The following table gives effective hole mass, effective electron mass and mean nearest-neighbour distance for 10 crystals of four elements. The values were obtained from PBEsol calculations performed with Quantum ESPRESSO.

```
crystal	hole mass (mₑ)	electron mass (mₑ)	mean nearest-neighbour distance (Å)
Sc3Al3B2N8 (Pm)	1.395	0.5	1.7817
Sc2AlB5N8 (Cm)	1.393	0.9	1.5681
CaBeSeS (P3m1)	1.111	0.3	2.3420
AlAgAs2P2 (C2)	0.541	0.2	2.3698
Zn2CdHgS4 (P3m1)	0.445	0.1	2.3916
ScAlIn4N6 (P3m1)	0.321	0.1	2.0681
LiIn2AgSe4 (I-4)	0.271	0.1	2.5558
BaMg2SbAs (C2/m)	0.247	0.3	2.8749
AlGa2P2N (Imm2)	0.212	0.1	2.1596
CdPb4Te4S (R3m)	0.203	0.2	3.0766
```

The mean nearest-neighbour distance ranges from 1.5681 Å for Sc2AlB5N8 to 3.0766 Å for CdPb4Te4S. As a rule, though not without exception, the crystals with a larger mean nearest-neighbour distance show a smaller effective hole mass. Zn2CdHgS4 and AlGa2P2N run against this tendency. The mean nearest-neighbour distance of Zn2CdHgS4 is larger (2.3916 Å against 2.1596 Å), yet its effective hole mass is larger (0.445 mₑ against 0.212 mₑ). CaBeSeS (mean nearest-neighbour distance 2.3420 Å, effective hole mass 1.111 mₑ) and AlAgAs2P2 (mean nearest-neighbour distance 2.3698 Å, effective hole mass 0.541 mₑ) are nearly matched in the first property and distinct in the second.